# Minimum optical phonon frequency and volume per atom of crystals of space group P3m1

This memo reports minimum optical phonon frequency and volume per atom for 11 crystals of space group P3m1. All values come from PET-OMat-S calculations in UPET 0.3.1.

\begin{tabular}{lrr}
\hline
crystal & min. optical phonon at Γ (cm⁻¹) & volume per atom (Å³) \\
\hline
MgCd2AsP & 70.02 & 21.91 \\
HfMoN & 111.92 & 13.78 \\
CuAu2Br2Cl & -80.04 & 21.74 \\
MnZnTeSe & 52.75 & 22.13 \\
MgHg3Te2Se2 & 12.60 & 33.08 \\
TiCdSbN & 55.16 & 22.93 \\
InNiAuSn & 91.49 & 20.17 \\
In2Co2Au & 80.24 & 17.33 \\
SrGeP2 & 28.58 & 29.01 \\
Co3Ni2Ru & 77.19 & 11.47 \\
MgZnGa2Ge2 & 60.44 & 19.65 \\
\hline
\end{tabular}

The volume per atom ranges from 11.47 Å³ for Co3Ni2Ru up to 33.08 Å³ for MgHg3Te2Se2. The minimum optical phonon frequency and the volume per atom mostly move in opposite directions across the table. Compare TiCdSbN and CuAu2Br2Cl. The minimum optical phonon frequency of TiCdSbN is higher, 55.16 cm⁻¹ against −80.04 cm⁻¹, yet its volume per atom of 22.93 Å³ is larger than the 21.74 Å³ of CuAu2Br2Cl. Negative numbers in the frequency column mark imaginary phonon modes, and an imaginary mode indicates that this form of the structure is not stable. Some of these crystals exist only on paper, and calculations of this kind do not show whether all of them can be made.